Computed mean nearest-neighbour distance, surface energy and ionisation energy for a set of films that contain silicon

Listed in this table are 8 films that contain silicon, together with their mean nearest-neighbour distance, surface energy and ionisation energy. All values were calculated with PBE using VASP.

| crystal | crystal structure | film | mean nearest-neighbour distance (Å) | surface energy (J/m²) | ionisation energy (eV) |
|---|---|---|---|---|---|
| Na6SiTe(11-20) | P-6m2 | 10.6 Å | 3.0180 | 0.2 | 2.5 |
| SnSiO4(100) | P2_1 | 4.6 Å | 1.6980 | 0.4 | 8.0 |
| TiSiO4(010) | Cmmm | 6.4 Å | 1.7976 | 0.7 | 7.7 |
| CaAl2Si2(11-20) | P-3m1 | 4.2 Å | 2.5758 | 0.9 | 4.4 |
| BaSiN2(001) | Cmce | 3.8 Å | 1.8964 | 1.1 | 2.7 |
| Zr2Pt2SiGe(11-20) | R3m | 8.7 Å | 2.5745 | 1.9 | 3.9 |
| SiO2(110) | I-42d | 7.1 Å | 1.5889 | 1.9 | 8.1 |
| MgSiN2(110) | I-42d | 8.2 Å | 1.7993 | 2.0 | 5.3 |

A tendency is apparent: the mean nearest-neighbour distance is mostly smaller in those crystals where the ionisation energy is higher. Compare CaAl2Si2(11-20) and BaSiN2(001): the ionisation energy is higher for CaAl2Si2(11-20) (4.4 eV against 2.7 eV), whereas the mean nearest-neighbour distance of CaAl2Si2(11-20) is larger (2.5758 Å against 1.8964 Å). This does not follow the tendency.